Maximum zone-centre phonon frequency without LO shift and band gap of crystals that contain sodium

Below, 10 crystals that contain sodium are listed together with their maximum zone-centre phonon frequency without LO shift and band gap. All values were computed in the unnamed code with PBEsol.

```
crystal    structure  max. phonon at Γ, no LO shift (cm⁻¹)  band gap (eV)
NaInS2        Pna2_1                                   340          2.073
Na2HIO          Pnma                                  3665          3.354
NaTaO3           R3c                                   938          2.799
NaAlO2          R-3m                                   665          4.923
Na2Nb4O11       C2/m                                   942          2.695
Na2HfZnO4       C2/m                                   603          2.862
NaRuO2          R-3m                                   503          0.000
NaHgP         P6_3mc                                   230          0.000
Na5AgTe3       P-62m                                   198          0.670
NaMgGe        P4/nmm                                   283          0.000
```

The maximum zone-centre phonon frequency without LO shift ranges from 198 cm⁻¹ for Na5AgTe3 to 3665 cm⁻¹ for Na2HIO. A larger band gap is, for most entries, accompanied by a higher maximum zone-centre phonon frequency without LO shift. The trend does not hold for NaAlO2 and Na2Nb4O11. Although the band gap of NaAlO2, 4.923 eV, is larger than that of Na2Nb4O11, 2.695 eV, the maximum zone-centre phonon frequency without LO shift of NaAlO2 (665 cm⁻¹) is lower than that of Na2Nb4O11 (942 cm⁻¹). Compared with measurement, band gaps from PBEsol are usually too small.